### Volume per atom and lattice parameter b of crystals of space group Cmmm that contain oxygen

Below are the calculated volume per atom and lattice parameter b of 9 crystals of space group Cmmm that contain oxygen. The calculations used revTPSS as implemented in VASP.

| crystal | volume per atom (Å³) | b (Å) |
|---|---|---|
| ZrHfO4 | 12.8 | 6.8817 |
| MgZnO2 | 12.5 | 7.8196 |
| HfSnO4 | 12.5 | 6.8532 |
| HfTiO4 | 11.6 | 6.7120 |
| HfSiSn2O8 | 11.3 | 6.6217 |
| ZrSiO4 | 10.4 | 6.5840 |
| HfSiO4 | 10.2 | 6.5307 |
| SnSiO4 | 10.1 | 6.4654 |
| SiGeO4 | 8.8 | 6.1632 |

As a rule, though not without exceptions, the lattice parameter b is larger for crystals whose volume per atom is larger. A departure from this pattern is seen for ZrHfO4 and MgZnO2. Their volumes per atom are 12.8 Å³ and 12.5 Å³, so ZrHfO4 has the larger volume per atom, but the lattice parameters b are 6.8817 Å and 7.8196 Å, so the lattice parameter b of ZrHfO4 is smaller.